For 18 crystals of three elements, the longitudinal speed of sound, elastic constant C12 and volume per atom were obtained from r2SCAN calculations in the unnamed plane-wave code and are collected in the following table.

| crystal | structure | longitudinal speed of sound (km/s) | C12 (GPa) | volume per atom (Å³) |
|---|---|---|---|---|
| ZnIn2Se4 | I-4 | 3.4 | 29.37 | 27.46 |
| LaPtBi | half-Heusler | 3.5 | 52.73 | 27.83 |
| Cd6Se5S | R3 | 3.7 | 45.10 | 28.25 |
| CuAgSn | half-Heusler | 3.8 | 73.21 | 19.14 |
| CuPdSn2 | P-3m1 | 4.1 | 95.25 | 19.33 |
| La3ScN | Pm-3m | 4.2 | 39.39 | 27.82 |
| AlCu2Ag | P-3m1 | 4.8 | 104.60 | 13.92 |
| Al2SbAs | P3m1 | 5.3 | 41.11 | 26.07 |
| Hf3MoN4 | P-6m2 | 6.0 | 172.79 | 11.19 |
| Zr2RuN | P6_3/mmc | 6.2 | 111.12 | 15.16 |
| WMoC | P3m1 | 6.4 | 148.68 | 12.49 |
| Al2AsP | P-4m2 | 6.9 | 31.45 | 21.68 |
| Mo2GeC | P-6m2 | 7.2 | 160.18 | 12.92 |
| MgZrN2 | P3m1 | 7.7 | 130.39 | 12.70 |
| Ti2AlB | P6_3/mmc | 7.8 | 76.42 | 15.02 |
| TaV2N3 | R32 | 8.5 | 210.94 | 9.33 |
| Zr4C3N | Pm-3m | 8.5 | 111.13 | 12.81 |
| GaBO3 | R-3c | 8.6 | 166.47 | 8.57 |

Crystals with a higher longitudinal speed of sound tend to have a smaller volume per atom. Contrary to this tendency, Ti2AlB has a higher longitudinal speed of sound than Hf3MoN4 (7.8 km/s against 6.0 km/s), while its volume per atom is larger (15.02 Å³ against 11.19 Å³).